# Table of gap between filled and empty levels and maximum atomic spin moment for indium-doped crystals

The table lists the gap between filled and empty levels and maximum atomic spin moment of 7 indium-doped crystals. All values were calculated with HSE06 in the unnamed plane-wave code. The crystal structures were relaxed with r2SCAN before these calculations.

| crystal | crystal structure | defect | gap between filled and empty levels (eV) | max. spin moment of an atom (μB) |
|---|---|---|---|---|
| CaV2O5 | Pmmn | In-doped, cell of 32 atoms | 1.9 | 0.788 |
| MgCN2 | R-3m | In-doped, cell of 64 atoms | 0.9 | 0.276 |
| TiZnO3 | R-3 | In-doped, cell of 40 atoms | 0.9 | 0.554 |
| CaTiGeO5 | C2/c | In-doped, cell of 32 atoms | 0.2 | 0.317 |
| WSnO5 | Cm | In-doped, cell of 42 atoms | 2.0 | 0.856 |
| ZrSiO4 | I4_1/a | In-doped, cell of 60 atoms | 0.1 | 0.123 |
| ZnSiO3 | R-3 | In-doped, cell of 40 atoms | 0.0 | 0.124 |

In the table, the maximum atomic spin moment ranges from 0.123 μB for In-doped ZrSiO4 to 0.856 μB for In-doped WSnO5. So In-doped WSnO5 has the largest maximum atomic spin moment and In-doped ZrSiO4 the smallest maximum atomic spin moment. There is a trend in the table. Crystals with a larger gap between filled and empty levels tend to have a larger maximum atomic spin moment. Compare In-doped MgCN2 with In-doped CaTiGeO5. The gap between filled and empty levels is larger for In-doped MgCN2 (0.9 eV) than for In-doped CaTiGeO5 (0.2 eV). But the maximum atomic spin moment of In-doped MgCN2 (0.276 μB) is smaller than that of In-doped CaTiGeO5 (0.317 μB).